### Calculated mean nearest-neighbour distance, work function and density of states near the Fermi level of films with (0001) faces

The table collects the calculated mean nearest-neighbour distance, work function and density of states near the Fermi level of 10 films with (0001) faces, obtained with PBEsol as implemented in the unnamed plane-wave code.

```
crystal          crystal structure                     film  mean nearest-neighbour distance (Å)  work function (eV)  DOS within 0.2 eV of the Fermi level (states/eV per atom)
PrSc2(0001)                      –   8 Å, Sc at the surface                                3.114               3.895                                                        3.1
Ti4Al3(0001)                P6_3/m                    4.5 Å                                2.742               4.434                                                        1.6
MnFe2Ni9(0001)               P-3m1                   12.1 Å                                2.442               5.190                                                        0.9
Co(0001)                       hcp                   13.9 Å                                2.408               5.155                                                        0.9
Fe3Sn(0001)               P6_3/mmc                    8.5 Å                                2.498               4.638                                                        0.7
NbVSi4(0001)                     –    9 Å, V at the surface                                2.478               4.186                                                        0.7
Hf5Sn6Sb4(0001)                  –  13 Å, Sb at the surface                                2.936               4.192                                                        0.7
Cu3Sn(0001)               P6_3/mmc                    4.3 Å                                2.578               4.491                                                        0.5
Al2Sn(0001)                 P6_222                   13.0 Å                                2.873               4.033                                                        0.5
Mg3Cd3Sn2(0001)                  –  10 Å, Cd at the surface                                3.105               4.002                                                        0.4
```

The work function is largest for MnFe2Ni9(0001) (5.190 eV) and smallest for PrSc2(0001) (3.895 eV). Across the table, a larger work function mostly coincides with a smaller mean nearest-neighbour distance. Counter to the trend, Ti4Al3(0001) shows a mean nearest-neighbour distance of 2.742 Å, which is larger than the 2.478 Å found for NbVSi4(0001), even though Ti4Al3(0001) has the larger work function (4.434 eV against 4.186 eV).